The 10 films that contain phosphorus below are listed with their electron affinity and band gap, computed by PBE+D3(BJ) in GPAW. Crystal structures were relaxed beforehand with PBEsol.

| crystal | crystal structure | film | electron affinity (eV) | band gap (eV) |
|---|---|---|---|---|
| NaPF6(001) | Fm-3m | 7.8 Å | 2.336 | 7.2 |
| Al2PN(11-20) | R3m | 3.4 Å | 2.948 | 2.8 |
| GaP(10-10) | wurtzite | 6.6 Å | 3.717 | 1.5 |
| GaAlP2(11-20) | P3m1 | 7.7 Å | 3.789 | 1.8 |
| Ga2AsP(010) | Cm | 17.6 Å | 3.829 | 1.2 |
| BiP(11-20) | R3m | 6.1 Å | 4.034 | 0.4 |
| In3As2P(11-20) | P3m1 | 6.4 Å | 4.413 | 0.5 |
| GaInP2(11-20) | R3m | 6.0 Å | 4.708 | 0.5 |
| AlGa2As2P(11-20) | P3m1 | 5.9 Å | 4.931 | 0.3 |
| Al5AsP4(100) | I-4 | 4.4 Å | 4.976 | 0.2 |

Crystals with a larger electron affinity tend to have a smaller band gap. An exception is GaInP2(11-20): its electron affinity is larger than that of BiP(11-20) (4.708 eV against 4.034 eV), yet its band gap is larger (0.5 eV against 0.4 eV). Within the table, the 4 crystals that contain arsenic show a mean electron affinity of 4.537 eV, compared with 3.589 eV for those that do not. No crystal in the table exceeds Al5AsP4(100) in electron affinity (4.976 eV), and none falls below NaPF6(001) (2.336 eV).